# Computed minimum optical phonon frequency and density of selected crystals that contain copper

For each of 8 crystals that contain copper, the table records the minimum optical phonon frequency and density as calculated with LDA in the unnamed code.

| crystal | structure | min. optical phonon at Γ (cm⁻¹) | density (g/cm³) |
|---|---|---|---|
| NiCu | P4/mmm | 206.80 | 9.8 |
| ZnNiCu2 | P4/mmm | 174.72 | 9.5 |
| TiCu | WC type | 125.81 | 7.0 |
| NbCu | WC type | 123.67 | 9.0 |
| GaCuTeSe | I2_12_12_1 | 59.23 | 6.1 |
| GaCuO2 | P6_3/mmc | 53.97 | 6.5 |
| GaCuO2 | P3m1 | 43.86 | 6.0 |
| Zn3CuO4 | C2/m | 25.59 | 7.1 |

There is a general tendency for the minimum optical phonon frequency to be higher in crystals with a higher density. One exception is Zn3CuO4: its density of 7.1 g/cm³ is higher than the 6.1 g/cm³ of GaCuTeSe, but its minimum optical phonon frequency, 25.59 cm⁻¹, is lower than that of GaCuTeSe, 59.23 cm⁻¹.